Band gaps of crystals of space group Fd-3m

Calculated values of band gaps for 13 crystals of space group Fd-3m are collected in the table. The calculations used LDA in VASP. All structures come from an earlier relaxation with PBE, a different method. Mean atomic masses are taken from the formula and are not results of the calculations.

```
crystal,band gap (eV),mean atomic mass (u)
Si3N4,3.21,20.04
TiS2,0.00,37.33
Ga3O4,0.00,39.02
Zr3N4,0.50,47.10
Nb2Cd2O7,1.81,47.51
Zr2CN,0.00,52.12
Cd2Sb2O7,0.30,52.76
Co,0.00,58.93
Ta2Cd2O7,1.84,63.52
Cu,0.00,63.55
Cd2Bi2O7,0.00,68.62
Ag2BrCl,0.49,82.77
Hf3N4,0.78,84.50
```

No clear link between the band gap and the mean atomic mass can be seen here.